Below are the defect formation energy, maximum shift of a host atom and outward shift of the neighbours of 8 point defects in crystals that contain sulfur. They were calculated with MACE-MPA-0. The program was MACE.

```json
[
  {"crystal": "Sc2CS", "crystal structure": "R3m", "defect": "C vacancy, cell of 27 atoms", "defect formation energy (eV)": 0.1, "max. shift of a host atom (Å)": 0.236, "mean outward shift of neighbours (Å)": 0.17},
  {"crystal": "La4MgS6O", "crystal structure": "P6_3mc", "defect": "S vacancy (3-fold site), cell of 23 atoms", "defect formation energy (eV)": 3.7, "max. shift of a host atom (Å)": 0.194, "mean outward shift of neighbours (Å)": 0.15},
  {"crystal": "Ga2Ag2Te3S", "crystal structure": "C2", "defect": "Ga vacancy, cell of 31 atoms", "defect formation energy (eV)": 2.1, "max. shift of a host atom (Å)": 0.415, "mean outward shift of neighbours (Å)": -0.20},
  {"crystal": "Mg3Cd3Te2SeS3", "crystal structure": "P31m", "defect": "Se-on-Te antisite, cell of 36 atoms", "defect formation energy (eV)": -0.7, "max. shift of a host atom (Å)": 0.152, "mean outward shift of neighbours (Å)": -0.15},
  {"crystal": "Na2S", "crystal structure": "Pnma", "defect": "Na vacancy (4-fold site), cell of 23 atoms", "defect formation energy (eV)": 0.4, "max. shift of a host atom (Å)": 0.273, "mean outward shift of neighbours (Å)": 0.10},
  {"crystal": "Na2SO4", "crystal structure": "Cmcm", "defect": "O vacancy (3-fold site), cell of 27 atoms", "defect formation energy (eV)": 3.0, "max. shift of a host atom (Å)": 0.272, "mean outward shift of neighbours (Å)": -0.14},
  {"crystal": "ZrHf3Si4Se2S2", "crystal structure": "I4mm", "defect": "Hf vacancy (next to 4 S, 1 Se and 4 Si), cell of 47 atoms", "defect formation energy (eV)": 3.8, "max. shift of a host atom (Å)": 0.062, "mean outward shift of neighbours (Å)": 0.00},
  {"crystal": "CaSO4", "crystal structure": "Pmn2_1", "defect": "Ca vacancy, cell of 23 atoms", "defect formation energy (eV)": 10.2, "max. shift of a host atom (Å)": 0.325, "mean outward shift of neighbours (Å)": 0.05}
]
```

In this table, the outward shift of the neighbours and the maximum shift of a host atom show no clear relation. The C vacancy in Sc2CS has the largest outward shift of the neighbours in the table, at 0.17 Å. The Ga vacancy in Ga2Ag2Te3S has the smallest, at −0.20 Å.